**Crystals of space group C2/m, Debye temperature, mean nearest-neighbour distance and bulk modulus**

Calculated values, PET-OMat-S in UPET: Debye temperature, mean nearest-neighbour distance and bulk modulus for 11 crystals of space group C2/m, one row per crystal. Mean atomic masses follow from the formulas alone.

```
crystal,elastic Debye temperature (K),mean nearest-neighbour distance (Å),mean atomic mass (u),bulk modulus (GPa)
SiC,1028.07,1.78,20.05,184.5
Na3InCo2O6,539.15,2.08,33.14,106.1
Sc4Ga3N7,689.54,2.11,34.79,186.4
CrAl8Mo,509.86,2.66,36.38,110.4
CoNi4Si10,433.34,2.33,38.30,144.1
Y6ScAlN8,602.55,2.36,44.84,161.5
Al2CoRh,430.14,2.52,53.95,151.8
SrScGa8,233.23,2.65,69.04,54.9
ZrTa3C4,567.96,2.24,85.26,286.2
Co2PtIr,377.71,2.59,126.29,183.0
Cu3Au4PdSn4,181.99,2.72,129.98,91.6
```

I get the lowest Debye temperature for Cu3Au4PdSn4 (181.99 K) and the highest Debye temperature for SiC (1028.07 K). On the whole the mean nearest-neighbour distance falls as the Debye temperature rises, with some exceptions. Compare CrAl8Mo and Al2CoRh. The Debye temperature of CrAl8Mo is higher (509.86 K against 430.14 K), and still its mean nearest-neighbour distance is larger (2.66 Å against 2.52 Å).